**Density of states near the Fermi level and net spin moment per atom for crystals of four elements**

The density of states near the Fermi level and net spin moment per atom given here for 16 crystals of four elements come from SCAN calculations in VASP.

```
crystal,DOS within 0.2 eV of the Fermi level (states/eV per atom),net moment per atom (μB)
HfTiCrN3 (I4mm),0.320,0.306
Fe2CoNi4Pd (Pmmm),0.409,1.402
Zr3VCN3 (Amm2),0.269,0.195
Hf2RuSiN4 (Pmmm),0.179,0.184
V2NiIrSi2 (R3m),0.582,0.167
V2CoNiSi2 (R3m),0.727,0.168
V2NiPtSi2 (R3m),0.495,0.334
LaTiAl2O6 (P-3m1),0.319,0.100
Hf3VCN3 (Amm2),0.244,0.207
ZrHfCrN3 (I4mm),0.285,0.443
Sr2HfRuO6 (P4/mmm),0.151,0.200
Sr2HfRuO6 (I4/m),0.682,0.000
Li2MgMnPd4 (R-3m),0.211,0.572
AlFeAsN (P3m1),0.506,1.120
TiVCrN3 (P3m1),0.434,0.663
Fe2CoNi4Pt (Pmmm),0.385,1.409
```

The density of states near the Fermi level and the net spin moment per atom show no clear relation in this table. The 3 crystals that contain iron have a mean net spin moment per atom of 1.310 μB, the others one of 0.272 μB. Fe2CoNi4Pt has the largest net spin moment per atom in the table (1.409 μB), Sr2HfRuO6 (I4/m) the smallest net spin moment per atom (0.000 μB).